## A survey of volume per atom, density, minimum direct gap and formation energy in crystals of space group Cm that contain selenium

Listed below are 11 crystals of space group Cm that contain selenium together with their volume per atom, density, minimum direct gap and formation energy, as calculated with PBEsol in GPAW 26.7.0.

```
crystal        volume per atom (Å³)  density (g/cm³)  minimum direct gap (eV)  formation energy (eV/atom)
BiSbTe2Se                      30.6             7.21                     0.15                       -0.21
Ba4Y2ScAlSe10                  28.3             5.18                     1.52                       -1.82
ZrTiPb2Se6                     27.4             6.23                     0.43                       -0.75
Ge4SnTe3Se2                    25.3             6.25                     0.24                       -0.18
Li2HgSiTeSe3                   25.1             5.02                     1.07                       -0.63
ZnCdSe2                        25.1             5.56                     0.76                       -0.60
ZnCd3Se2S2                     24.8             5.22                     0.87                       -0.62
MgZn2CdSe4                     24.7             4.91                     1.20                       -0.76
ZrSn3Se2S6                     23.9             4.62                     0.32                       -0.65
HfSn3Se2S6                     23.8             5.15                     0.36                       -0.66
NaLiY2Se4                      23.4             4.64                     1.40                       -1.69
```

In this set, no crystal exceeds BiSbTe2Se in density (7.21 g/cm³), and none falls below ZrSn3Se2S6 (4.62 g/cm³). On the whole, the density is higher in crystals whose volume per atom is larger, although not in every case.

A counterexample is provided by Ba4Y2ScAlSe10 and Ge4SnTe3Se2. With a volume per atom of 28.3 Å³, Ba4Y2ScAlSe10 lies above Ge4SnTe3Se2 at 25.3 Å³, but its density, at 5.18 g/cm³, is lower than the 6.25 g/cm³ found for Ge4SnTe3Se2. To obtain the density, divide the mean atomic mass in u by the volume per atom in Å³, then multiply by 1.6605 to express it in g/cm³. If we separate out the 3 crystals that contain tellurium, their mean density comes to 6.16 g/cm³, while the rest average 5.19 g/cm³.

Whether every crystal listed here can be made is not something these calculations can answer, and some are known only on paper.